# Calculated gap between filled and empty levels, maximum shift of a host atom and outward shift of the neighbours for point defects in crystals that contain antimony

The gap between filled and empty levels, maximum shift of a host atom and outward shift of the neighbours of 8 point defects in crystals that contain antimony, calculated at the PBE level with VASP, are listed in the table.

| crystal | crystal structure | defect | gap between filled and empty levels (eV) | max. shift of a host atom (Å) | mean outward shift of neighbours (Å) |
|---|---|---|---|---|---|
| Al2GaSb2As | Pm | Ga-on-Al antisite (site 2 of 4), cell of 24 atoms | 0.28 | 0.01 | 0.00 |
| AlGaSbP | R3m | Ga-on-Al antisite, cell of 28 atoms | 0.13 | 0.02 | 0.00 |
| Sb2TeSe2 | – | Sb vacancy (next to 6 Se), sheet, cell of 34 atoms | 0.00 | 0.15 | 0.09 |
| GeSb2Te4 | – | Sb-on-Ge antisite, sheet, cell of 28 atoms | 0.00 | 0.15 | 0.15 |
| Al6SbAs4P | P3m1 | P-on-Sb antisite, cell of 48 atoms | 0.83 | 0.21 | -0.20 |
| GaInSbP | P3m1 | Sb-on-P antisite, −2.4% biaxial strain in the (0001) plane, cell of 36 atoms | 0.00 | 0.24 | 0.20 |
| Al3SbAs2 | Imm2 | Al-on-Sb antisite, cell of 30 atoms | 0.11 | 0.39 | -0.10 |
| AlGaIn2Sb4 | Pmm2 | Sb vacancy (next to 2 Al and 2 In), cell of 31 atoms | 0.00 | 0.71 | -0.08 |

- The mean gap between filled and empty levels is 0.41 eV for the 3 members that contain arsenic and 0.03 eV for the remainder of the set.
- In most cases, the outward shift of the neighbours is smaller where the gap between filled and empty levels is larger.
- An exception is provided by the Ga-on-Al antisite in Al2GaSb2As and the Al-on-Sb antisite in Al3SbAs2: the Ga-on-Al antisite in Al2GaSb2As has the larger gap between filled and empty levels (0.28 eV against 0.11 eV), yet its outward shift of the neighbours is larger (0.00 Å against -0.10 Å).